## Summary of densities of states near the Fermi level across crystals of space group Imma

Entries: 7 crystals of space group Imma. Columns: densities of states near the Fermi level, as calculated with PBEsol in FLEUR. Relaxation was done separately, with r2SCAN, ahead of these calculations. Only the mean atomic mass is not computed here. It is derived from the formula.

```
crystal  mean atomic mass (u)  DOS within 0.2 eV of the Fermi level (states/eV per atom)
AlCuW                   91.46                                                       0.32
Cd3SiO                  76.26                                                       0.20
VMoN                    53.63                                                       0.49
AlNiCu                  49.74                                                       0.49
TiMoN                   52.61                                                       0.62
LaGa2                   92.79                                                       0.62
TaAlCu                  90.49                                                       0.52
```

In this set, the density of states near the Fermi level does not follow the mean atomic mass in any clear way. For AlCuW and LaGa2 the mean atomic mass is close, 91.46 u against 92.79 u, while the density of states near the Fermi level clearly differs, 0.32 states/eV per atom against 0.62 states/eV per atom.